## Debye temperature, lattice parameter a, Poisson's ratio and lattice parameter b of crystals of space group P1 that contain nitrogen

Calculations with MACE-MPA-0 in MACE gave Debye temperature, lattice parameter a, Poisson's ratio and lattice parameter b for 11 crystals of space group P1 that contain nitrogen, as tabulated below.

```
crystal        elastic Debye temperature (K)  a (Å)  Poisson's ratio  b (Å)
In6Sb2As2PN                              217   7.42            0.324   7.43
GaIn5As4N2                               250   6.94            0.327   6.93
ZrHf2Sn3N8                               237   6.60            0.368   6.62
YSc2AlN4                                 714   5.61            0.196   6.46
ScAl6Ga4InN12                            659   6.12            0.262   6.12
ZrHf2Ge3N8                               372   5.89            0.309   5.92
Sc2Al3InN6                               567   5.74            0.309   5.77
Li4Ge3SnN4O4                             504   5.14            0.224   5.59
Si2GePbN4O2                              407   5.19            0.269   5.59
Mg4SiGe3N8                               577   5.55            0.301   5.55
Mg3ZnSi4N8                               817   5.04            0.246   5.32
```

Of all entries, ZrHf2Sn3N8 shows the highest Poisson's ratio and YSc2AlN4 the lowest: 0.368 against 0.196. Debye temperature generally runs against Poisson's ratio: crystals whose Poisson's ratio is higher mostly have a lower Debye temperature.

An exception: ScAl6Ga4InN12 has a Poisson's ratio of 0.262 against 0.224 for Li4Ge3SnN4O4, so the higher value, but a Debye temperature of 659 K against 504 K, which is higher. The same deviation appears for Sc2Al3InN6 and Si2GePbN4O2. With 0.309 against 0.269, the Poisson's ratio of Sc2Al3InN6 is higher. Its Debye temperature, 567 K, is nevertheless higher than that of Si2GePbN4O2, 407 K. Calculations like these say nothing about whether every crystal here can be made, and some are known only on paper.